# Elastic constant C11 and elastic constant C13, computed for crystals of space group P3m1 that contain nitrogen

Values of elastic constant C11 and elastic constant C13 for 20 crystals of space group P3m1 that contain nitrogen are given below. They were computed with MACE 0.3.16 using MACE-MPA-0.

```
crystal,C11 (GPa),C13 (GPa)
MgGeSbN,93.0,22
In6AsP2N3,117.3,50
GaBAsN,164.1,50
In4SbAsN2,71.7,53
Ga2InAsN2,139.9,58
AlGa2N3,329.1,60
Al3InAs2N2,120.9,66
Al2Ga3InN6,313.7,71
AlGaInN3,292.0,74
Al2In4PN5,172.3,77
GaIn2SbN4,167.4,83
ScAl2InN4,248.3,102
Ti2SnCN2,373.1,110
Ti2TaCN2,495.8,129
B5SbN6,620.6,137
TiAlN2,309.2,142
Hf5NbC3N3,496.2,155
NbVCN,476.6,201
Ta3CrMo2N6,569.1,245
TaCrMo2N4,543.6,248
```

- Crystals with a higher elastic constant C11 tend to have a higher elastic constant C13.
- The tendency does not hold for AlGa2N3 compared with GaIn2SbN4. Although AlGa2N3 has the higher elastic constant C11 (329.1 GPa, against 167.4 GPa for GaIn2SbN4), its elastic constant C13 of 60 GPa is lower than the 83 GPa of GaIn2SbN4.
- Another case: Al2Ga3InN6 has a higher elastic constant C11 than ScAl2InN4 (313.7 GPa vs. 248.3 GPa), while the elastic constant C13 of Al2Ga3InN6 (71 GPa) is lower than that of ScAl2InN4 (102 GPa).
- Among the crystals listed, elastic constant C11 is highest for B5SbN6 and lowest for In4SbAsN2, with 620.6 GPa and 71.7 GPa respectively.